# Table of maximum shift of a host atom, outward shift of the neighbours and defect formation energy for point defects in crystals that contain antimony

The table covers 9 point defects in crystals that contain antimony. Its columns give the maximum shift of a host atom, outward shift of the neighbours and defect formation energy. Every value comes from a calculation with r2SCAN in VASP.

```
crystal    crystal structure                                             defect  max. shift of a host atom (Å)  mean outward shift of neighbours (Å)  defect formation energy (eV)
Ga6SbAs5                  Cm  Sb-on-As antisite (site 3 of 5), cell of 24 atoms                           0.13                                 0.110                          0.61
PtSbAs                 P2_13                Pt-on-As antisite, cell of 48 atoms                           0.14                                 0.044                          1.76
Al3SbAs2               I-4m2                As-on-Sb antisite, cell of 30 atoms                           0.15                                -0.145                         -0.86
Al4Sb3As               I-42m                Sb-on-As antisite, cell of 32 atoms                           0.15                                 0.145                          0.73
SnBiSbS4                   –         Bi-on-Sb antisite, sheet, cell of 28 atoms                           0.25                                 0.043                         -0.52
GaIn2Sb3                P3m1         In vacancy (site 1 of 2), cell of 23 atoms                           0.36                                -0.324                          2.65
Ga5SbAsP3                R3m          P vacancy (site 2 of 3), cell of 29 atoms                           0.43                                -0.176                          3.78
AlB4Sb4N                 R3m         Sb vacancy (site 4 of 4), cell of 29 atoms                           0.63                                 0.072                          4.93
In3SbAsP                  Pm         As vacancy (site 2 of 2), cell of 23 atoms                           0.77                                -0.199                          2.58
```

The Sb vacancy in AlB4Sb4N has the highest defect formation energy in the table, at 4.93 eV. The As-on-Sb antisite in Al3SbAs2 has the lowest, at -0.86 eV. The defect formation energy tends to follow the maximum shift of a host atom. It is mostly higher where the maximum shift of a host atom is larger.

Check the Bi-on-Sb antisite in SnBiSbS4 and the Pt-on-As antisite in PtSbAs for yourself. The Bi-on-Sb antisite in SnBiSbS4 has the larger maximum shift of a host atom (0.25 Å, against 0.14 Å for the Pt-on-As antisite in PtSbAs), yet its defect formation energy (-0.52 eV) is lower than that of the Pt-on-As antisite in PtSbAs (1.76 eV). The tendency fails for the As-on-Sb antisite in Al3SbAs2 and the Sb-on-As antisite in Ga6SbAs5 too. With 0.15 Å against 0.13 Å, the As-on-Sb antisite in Al3SbAs2 has the larger maximum shift of a host atom. Its defect formation energy, -0.86 eV, is lower than the 0.61 eV found for the Sb-on-As antisite in Ga6SbAs5.

The defects are neutral. Their energies are for atoms exchanged with the pure elements.